## Crystals that contain magnesium: Young's modulus, entropy at 298 K and volume per atom

I calculated the Young's modulus, entropy at 298 K and volume per atom of 14 crystals that contain magnesium with r2SCAN, using VASP, and collected the results in the following table.

```
crystal     structure  Young's modulus (GPa)  entropy at 298 K (J/(K·mol of atoms))  volume per atom (Å³)
MgHg3Te4        P-43m                     37                                   50.1                 35.08
MgHgTe2         P-4m2                     37                                   45.9                 34.60
Mg3HgTe4        P-43m                     37                                   41.7                 34.15
MgTe      zinc blende                     37                                   37.6                 33.71
MgTe              R3m                     36                                   37.4                 33.73
Mg2TeSe         I-42d                     42                                   35.0                 29.71
Mg2TeSe         P-4m2                     42                                   34.9                 29.76
Mg2Ge          P4/nmm                     84                                   32.9                 20.21
MgSe      zinc blende                     48                                   31.9                 26.18
Mg2Ge            Pnma                     75                                   31.8                 19.83
Mg5Se4S          Immm                    118                                   31.5                 19.81
MgSiAsP    I2_12_12_1                     91                                   25.0                 22.02
MgO          P4_2/mnm                    111                                   14.5                 12.29
MgO         rock salt                    327                                   13.0                  9.23
```

MgO (rock salt) had the highest Young's modulus of all the crystals, 327 GPa, whereas the Young's modulus of MgTe (R3m) was the lowest, 36 GPa. I found that a higher Young's modulus usually went together with a smaller volume per atom.

An exception to this was MgHg3Te4: its Young's modulus (37 GPa) was higher than that of MgTe (R3m) (36 GPa), but its volume per atom (35.08 Å³) was larger than that of MgTe (R3m) (33.73 Å³). The 7 crystals that contain tellurium had a mean Young's modulus of 38 GPa, while the mean for the remaining crystals was 122 GPa.